Calculated substitution energy, distance to the site's neighbours, maximum gap near the Fermi level and change in volume per atom of point defects in crystals that contain molybdenum

The table below lists the substitution energy, distance to the site's neighbours, maximum gap near the Fermi level and change in volume per atom of 6 point defects in crystals that contain molybdenum. All values were calculated with PBE+D3(BJ) in GPAW.

| crystal | crystal structure | defect | substitution energy (eV) | mean distance to neighbours (Å) | max. gap near the Fermi level (eV) | change in volume (%) |
|---|---|---|---|---|---|---|
| MoS2 | P6_3/mmc | P-doped, +1% biaxial strain in the (0001) plane, cell of 24 atoms | 1.697 | 2.415 | 0.4 | −1.82 |
| MoSeS | P-3m1 | Re-doped, −3% biaxial strain in the (0001) plane, cell of 24 atoms | 1.476 | 2.447 | 0.5 | −0.38 |
| WMoSe3S | P3m1 | P-doped, −2% biaxial strain in the (0001) plane, cell of 24 atoms | 1.134 | 2.419 | 0.5 | −1.81 |
| MoTeS | P6_3mc | W-doped, cell of 24 atoms | 0.392 | 2.564 | 0.4 | 0.12 |
| WMo3Se8 | P-6m2 | Sc-doped, cell of 36 atoms | −0.097 | 2.618 | 0.3 | 1.21 |
| WMoSe4 | P-6m2 | S-doped, cell of 24 atoms | −0.490 | 2.405 | 0.8 | −0.72 |

The largest distance to the site's neighbours in the table was found for Sc-doped WMo3Se8 (2.618 Å), the smallest for S-doped WMoSe4 (2.405 Å). In most cases, a larger distance to the site's neighbours was accompanied by a larger change in volume per atom. An exception to this tendency was P-doped MoS2: its distance to the site's neighbours was larger than that of S-doped WMoSe4 (2.415 Å against 2.405 Å), yet its change in volume per atom was smaller (−1.82 % against −0.72 %).